Table of surface energy and mean nearest-neighbour distance for films with (311) faces

For 18 films with (311) faces I calculated the surface energy and mean nearest-neighbour distance with PET-OMat-S, running the calculations in UPET. The results are in the table that follows.

```
crystal,crystal structure,film,surface energy (J/m²),mean nearest-neighbour distance (Å)
Be2B(311),antifluorite,11.0 Å,2.7,1.92
Ni3Si(311),Cu3Au type,5.2 Å,2.3,2.33
MnNi3(311),Cu3Au type,4.2 Å,2.4,2.36
Mo(311),bcc,3.8 Å,2.9,2.39
Ni3Ge(311),Cu3Au type,5.3 Å,2.0,2.40
Co3Rh(311),Cu3Au type,6.5 Å,2.3,2.40
V(311),bcc,6.8 Å,2.6,2.41
Ni(311),fcc,9.5 Å,2.5,2.42
NiAs2(311),fluorite,8.8 Å,0.7,2.43
Co(311),fcc,13.8 Å,2.6,2.44
GaFe3(311),Cu3Au type,6.5 Å,2.1,2.46
Fe3Pt(311),Cu3Au type,4.4 Å,2.2,2.50
Mg2Ge(311),antifluorite,9.6 Å,1.0,2.66
Mg2Si(311),antifluorite,17.2 Å,1.1,2.67
Au(311),fcc,6.2 Å,0.8,2.71
LiAl3(311),Cu3Au type,12.1 Å,0.9,2.77
Ag(311),fcc,12.5 Å,0.8,2.88
Na2Te(311),antifluorite,8.7 Å,0.4,2.95
```

Crystals with a larger mean nearest-neighbour distance mostly have a lower surface energy. The tendency does not hold for Mg2Si(311) and NiAs2(311). The mean nearest-neighbour distance of Mg2Si(311) is 2.67 Å and that of NiAs2(311) is 2.43 Å, but the surface energy of Mg2Si(311), 1.1 J/m², is higher than the 0.7 J/m² of NiAs2(311).

I find almost the same mean nearest-neighbour distance for Ni3Ge(311) and NiAs2(311), 2.40 Å against 2.43 Å, while the surface energy differs clearly: 2.0 J/m² against 0.7 J/m². The largest mean nearest-neighbour distance in the table belongs to Na2Te(311), at 2.95 Å, and the smallest to Be2B(311), at 1.92 Å.